## Table of crystals of space group P-6m2 with densities of states near the Fermi level

What follows is a table of 8 crystals of space group P-6m2. The densities of states near the Fermi level in it were calculated at the LDA level with FLEUR. Before these calculations, the structures had been relaxed with a different method, rVV10. The mean atomic mass is listed for reference. It is fixed by the composition, not computed.

| crystal | DOS within 0.2 eV of the Fermi level (states/eV per atom) | mean atomic mass (u) |
|---|---|---|
| NbSbS4 | 0.7 | 57.15 |
| NbVS4 | 0.9 | 45.35 |
| BSbN2 | 0.4 | 40.15 |
| CrReS4 | 0.6 | 61.07 |
| NbSnS4 | 0.6 | 56.64 |
| TaSbS4 | 0.6 | 71.83 |
| NbWS4 | 0.4 | 67.50 |
| TaNbS4 | 0.8 | 67.02 |

In this table I can't see any clear relation between mean atomic mass and density of states near the Fermi level. With a mean atomic mass of 67.50 u for NbWS4 and 67.02 u for TaNbS4, the two are close in that respect, yet the density of states near the Fermi level is quite different (0.4 states/eV per atom versus 0.8 states/eV per atom).